Calculated effective hole mass and mean nearest-neighbour distance for crystals that contain gold

The table below lists the effective hole mass and mean nearest-neighbour distance of 9 crystals that contain gold, calculated with r2SCAN in VASP.

| crystal | hole mass (mₑ) | mean nearest-neighbour distance (Å) |
|---|---|---|
| RbAuCl3 (C2/m) | 0.6 | 2.517 |
| NaAuTe4 (P2/c) | 0.6 | 2.757 |
| ScAuO2 (R-3m) | 0.4 | 2.066 |
| CsLiAu2Cl6 (I-4m2) | 0.2 | 2.602 |
| ScAu2BiO4 (P-3m1) | 1.4 | 2.089 |
| GaCd2AuS4 (I-42m) | 0.4 | 2.383 |
| LaAlAu2O4 (C2/m) | 0.6 | 2.001 |
| CsAu3Se2 (P-3m1) | 0.6 | 2.681 |
| AuIrSe2 (R-3m) | 0.7 | 2.439 |

The smallest mean nearest-neighbour distance is obtained for LaAlAu2O4 (2.001 Å) and the largest mean nearest-neighbour distance for NaAuTe4 (2.757 Å). The values of mean nearest-neighbour distance show no clear dependence on effective hole mass here.